Table of shear modulus and longitudinal speed of sound for crystals of two elements

The table below lists the shear modulus and longitudinal speed of sound of 9 crystals of two elements, as calculated with MACE-MPA-0 in MACE.

| crystal | shear modulus (GPa) | longitudinal speed of sound (km/s) |
|---|---|---|
| Zr6C5 (C2/m) | 141.0 | 7.908 |
| NiAu3 (Cu3Au type) | 34.2 | 3.340 |
| HfS (WC type) | 97.4 | 5.368 |
| ErAl2 (cubic Laves) | 59.5 | 5.078 |
| Ni2As (P-62m) | 17.8 | 4.601 |
| Co3Rh (Cu3Au type) | 105.8 | 5.870 |
| Ti3Ag (Cu3Au type) | 17.4 | 4.693 |
| LuMg2 (cubic Laves) | 24.8 | 3.883 |
| HoB2 (P6/mmm) | 150.9 | 6.517 |

Zr6C5 shows the highest longitudinal speed of sound in the table (7.908 km/s), while the lowest belongs to NiAu3 (3.340 km/s). On the whole, the crystals with the higher longitudinal speed of sound are also those with the higher shear modulus. Not every pair follows this pattern. For Ti3Ag the longitudinal speed of sound is 4.693 km/s and for NiAu3 it is 3.340 km/s, so Ti3Ag has the higher longitudinal speed of sound, yet the shear modulus of Ti3Ag, 17.4 GPa, is lower than the 34.2 GPa of NiAu3.